Calculated with r2SCAN in VASP, the density and formation energy of 8 crystals that contain silicon are collected in the table below. Mean atomic masses in the table follow directly from the formulas and are not results of the calculations.

```
crystal     structure  mean atomic mass (u)  density (g/cm³)  formation energy (eV/atom)
Si2Sn            Imm2                    58              3.9                        0.13
PdPtSiGe       Pmc2_1                   101             10.7                       −0.51
Si4GeC3          Amm2                    28              3.6                        0.16
Si5Ge2PbC4         R3                    45              5.1                        0.32
TiNbV2Si8        Pmm2                    39              4.7                       −0.36
Ni4SiGe3           Pm                    60              7.7                       −0.32
Si3Ge5Pb2        Imm2                    86              5.8                        0.16
NiPt6IrSi8         Cm                   103             11.7                       −0.69
```

Among these crystals, NiPt6IrSi8 has the highest density, at 11.7 g/cm³, while Si4GeC3 has the lowest, at 3.6 g/cm³. Where the density is higher, the mean atomic mass is usually higher too. An exception is Si5Ge2PbC4 against Si2Sn: Si5Ge2PbC4 has the higher density of the two (5.1 g/cm³ against 3.9 g/cm³), yet its mean atomic mass of 45 u is lower than that of Si2Sn (58 u). Although its atoms are heavier, Si2Sn is the less dense of the two because they take up more room, with a volume per atom of 24.672 Å³ against 14.680 Å³ for Si5Ge2PbC4.